In this section I turn to 16 point defects in crystals that contain copper. Their change in volume per atom, distance to the site's neighbours and density of states near the Fermi level, as listed below, come from calculations with r2SCAN that I carried out in VASP 6.6.1.

```
crystal     crystal structure                      defect  change in volume (%)  mean distance to neighbours (Å)  DOS within 0.4 eV of the Fermi level (states/eV per atom)
CuAg                     R-3m  Ir-doped, cell of 32 atoms                  0.30                           2.7448                                                        0.3
Cu3Ag                    C2/m                    5.56% Pd                  1.34                           2.6647                                                        0.3
CaCuP                P6_3/mmc  Mg-doped, cell of 24 atoms                  2.71                           2.4146                                                        0.3
MgCuPI                   Pmm2                      25% Te                  4.62                           2.6834                                                        0.3
TlCu2Te2               I4/mmm  Ag-doped, cell of 25 atoms                  1.54                           2.8306                                                        0.4
ZrCuSi2                P4/nmm                    12.5% Hf                 -0.34                           2.8579                                                        0.4
Co2CuS4                spinel                      25% Si                  2.01                           2.2893                                                        0.4
SrGaCu2                  R-3m                    12.5% Cd                  1.34                           2.5789                                                        0.4
CuPt                     R-3m                    12.5% Ag                  0.74                           2.7008                                                        0.4
CuO                  P4_2/mmc                       25% N                 -1.36                           1.8969                                                        0.4
Ba2YCu3O7                Pmmm                     14.3% N                  0.35                           1.9163                                                        0.5
CaCu5                  P6/mmm                      25% Ta                 -3.41                           3.0208                                                        0.5
Zr2CuSb3                P-4m2  Sn-doped, cell of 24 atoms                  0.21                           2.8990                                                        0.5
Ti2Cu                  I4/mmm                      20% Au                  2.56                           2.8254                                                        0.7
Ni4CuAuSn2               R-3m                      25% Co                 -0.42                           2.8056                                                        0.7
ThCu2                  P6/mmm                    16.7% Co                 -0.86                           2.4787                                                        0.7
```

Of the crystals in the table, CaCu5 with 25% Ta has the largest distance to the site's neighbours, 3.0208 Å, and CuO with 25% N the smallest, 1.8969 Å. I can see no clear relation between distance to the site's neighbours and density of states near the Fermi level in this table. With a distance to the site's neighbours of 2.8306 Å, Ag-doped TlCu2Te2 is very close to Ti2Cu with 20% Au at 2.8254 Å. The density of states near the Fermi level, on the other hand, is 0.4 states/eV per atom for Ag-doped TlCu2Te2 and 0.7 states/eV per atom for Ti2Cu with 20% Au.